**Effective hole mass, refractive index and band gap of crystals that contain germanium**

The table lists effective hole mass, refractive index and band gap for 19 crystals that contain germanium. All values were calculated with PBEsol in VASP 6.6.1.

| crystal | hole mass (mₑ) | long-wavelength refractive index | band gap (eV) |
|---|---|---|---|
| Cd2SiGeP4 (I-4) | 0.23 | 3.44 | 1.3 |
| MgCdGe2P4 (I-4) | 0.25 | 3.32 | 1.3 |
| GeSiC2 (P-4m2) | 0.41 | 2.75 | 1.4 |
| GeC5 (P3m1) | 0.47 | 2.71 | 0.8 |
| Si4GeC5 (I-4) | 0.47 | 2.70 | 1.4 |
| ZrSi4GeN8 (F-43m) | 1.58 | 2.58 | 2.9 |
| Hf2ZnGeO6 (R3) | 1.91 | 2.38 | 2.3 |
| HfZnGeSnO6 (R3) | 2.43 | 2.37 | 1.9 |
| LiGe2N3 (Cmc2_1) | 0.82 | 2.28 | 2.9 |
| Hf2GeSnO8 (Immm) | 1.64 | 2.15 | 2.0 |
| SiGeSn2O8 (Imm2) | 1.36 | 2.07 | 1.6 |
| SiGe2SnO8 (P-1) | 1.32 | 2.06 | 1.8 |
| HfSi2GeO8 (C2/m) | 1.47 | 2.04 | 3.2 |
| Si2GeSnO8 (Pm) | 1.37 | 2.00 | 2.3 |
| Li2TiGeO5 (P4/nmm) | 1.51 | 1.94 | 3.6 |
| Sr6GeO8 (Fm-3m) | 1.23 | 1.94 | 1.7 |
| MgGeO3 (R-3) | 2.00 | 1.90 | 3.9 |
| Mg2GeO4 (spinel) | 0.89 | 1.84 | 3.2 |
| Mg4SiGeO8 (P3m1) | 3.53 | 1.73 | 3.9 |

The refractive index of Cd2SiGeP4 is the highest here, at 3.44. That of Mg4SiGeO8 is the lowest, at 1.73. Crystals with a larger band gap tend to have a lower refractive index. ZrSi4GeN8 breaks the tendency. With 2.9 eV, its band gap is larger than the 1.7 eV of Sr6GeO8. Its refractive index of 2.58 is higher than the 1.94 of Sr6GeO8. Here too the tendency fails. The band gap of Hf2ZnGeO6 (2.3 eV) is larger than that of SiGeSn2O8 (1.6 eV), but the refractive index of Hf2ZnGeO6 (2.38) is higher than that of SiGeSn2O8 (2.07). The crystals that contain oxygen, 12 of them, have a mean refractive index of 2.04. For those that do not, it is 2.83.